The minimum direct gap and effective electron mass in the following table were computed in VASP 6.6.1 with SCAN, for 10 crystals of three elements. I should mention that the geometries were relaxed with LDA before these calculations were done.

| crystal | structure | minimum direct gap (eV) | electron mass (mₑ) |
|---|---|---|---|
| LaAgI4 | Pmc2_1 | 2.40 | 1.049 |
| Hf3SnO8 | P3m1 | 4.49 | 1.003 |
| TiSiO4 | Cmmm | 1.56 | 0.897 |
| Si2CO6 | C222 | 6.67 | 0.538 |
| IrSbS | Pmn2_1 | 1.12 | 0.500 |
| Al3BP4 | R3m | 1.54 | 0.365 |
| Al3InN4 | Pm-3m | 4.16 | 0.360 |
| Zr3TiSe8 | Pmm2 | 0.62 | 0.159 |
| GeSn5N8 | Pm | 0.73 | 0.141 |
| Al3BAs4 | R3m | 0.69 | 0.133 |

LaAgI4 has the largest effective electron mass in the table, 1.049 mₑ, and Al3BAs4 the smallest, 0.133 mₑ. There is a general tendency for the effective electron mass and the minimum direct gap to rise together, though not in every case.

LaAgI4 and Si2CO6 go against this. The effective electron mass of LaAgI4 is larger (1.049 mₑ against 0.538 mₑ), but its minimum direct gap is smaller than that of Si2CO6 (2.40 eV against 6.67 eV). The same happens with TiSiO4 and Al3InN4. Although TiSiO4 has a larger effective electron mass than Al3InN4 (0.897 mₑ versus 0.360 mₑ), it has a minimum direct gap of 1.56 eV, which is smaller than the 4.16 eV found for Al3InN4. For the 3 crystals that contain oxygen, the average effective electron mass is 0.813 mₑ. For all the others it is 0.387 mₑ. Al3BP4 and Al3InN4 have nearly the same effective electron mass (0.365 mₑ and 0.360 mₑ), but clearly different minimum direct gaps: 1.54 eV against 4.16 eV.